Notes on films with (001) faces: minimum direct gap and ionisation energy

Each row is one of 10 films with (001) faces. The columns hold the minimum direct gap and ionisation energy. We calculated them in GPAW with r2SCAN.

| crystal | crystal structure | film | minimum direct gap (eV) | ionisation energy (eV) |
|---|---|---|---|---|
| NaI(001) | rock salt | 12.8 Å | 4.542 | 6.268 |
| HfO2(001) | Pbca | 5.0 Å | 3.806 | 7.640 |
| BiPO4(001) | Cmcm | 3.6 Å | 3.561 | 7.376 |
| ZrTiO4(001) | P2_1 | 10.3 Å | 3.071 | 4.431 |
| HfSnO4(001) | P2_1/c | 10.7 Å | 3.060 | 6.974 |
| TiO2(001) | Pnma | 4.5 Å | 2.571 | 6.653 |
| Ge(001) | diamond | 8.5 Å, H-capped | 1.603 | 4.958 |
| Si(001) | Ia-3 | 6.7 Å, H-capped | 1.436 | 4.519 |
| Hf2N2O(001) | C2/c | 4.8 Å | 1.165 | 2.634 |
| SnSe(001) | rock salt | 9.0 Å | 0.457 | 4.158 |

The minimum direct gap spans a range from 0.457 eV for SnSe(001) to 4.542 eV for NaI(001). Crystals with a higher ionisation energy tend to have a larger minimum direct gap as well. Take BiPO4(001) and NaI(001). The ionisation energy of BiPO4(001) is higher, 7.376 eV against 6.268 eV. But its minimum direct gap is smaller, 3.561 eV against 4.542 eV. Compare TiO2(001) with ZrTiO4(001) as well. For TiO2(001), the ionisation energy is higher: 6.653 eV against 4.431 eV. The minimum direct gap of TiO2(001) is smaller all the same, with 2.571 eV against 3.071 eV.